**Crystals of space group Cmmm: bulk modulus, shear modulus and Debye temperature**

The table lists bulk modulus, shear modulus and Debye temperature for 8 crystals of space group Cmmm. All values are calculated with EAM in LAMMPS.

<table>
<tr><th>crystal</th><th>bulk modulus (GPa)</th><th>shear modulus (GPa)</th><th>elastic Debye temperature (K)</th></tr>
<tr><td>FeCo</td><td>188</td><td>69</td><td>426</td></tr>
<tr><td>Fe2Ni9Pd</td><td>160</td><td>68</td><td>406</td></tr>
<tr><td>Ni3Pd</td><td>156</td><td>62</td><td>367</td></tr>
<tr><td>Co2NiPt</td><td>195</td><td>61</td><td>317</td></tr>
<tr><td>Co2NiPd</td><td>167</td><td>59</td><td>359</td></tr>
<tr><td>Co3Pd</td><td>175</td><td>59</td><td>359</td></tr>
<tr><td>FeNi2Pt</td><td>195</td><td>57</td><td>307</td></tr>
<tr><td>Al7Ag</td><td>88</td><td>26</td><td>350</td></tr>
</table>

The highest Debye temperature belongs to FeCo at 426 K, the lowest Debye temperature to FeNi2Pt at 307 K. Where Debye temperature is higher, shear modulus is mostly higher as well. Co2NiPd and Co2NiPt go against this. Co2NiPd has the higher Debye temperature (359 K against 317 K) but a lower shear modulus (59 GPa against 61 GPa).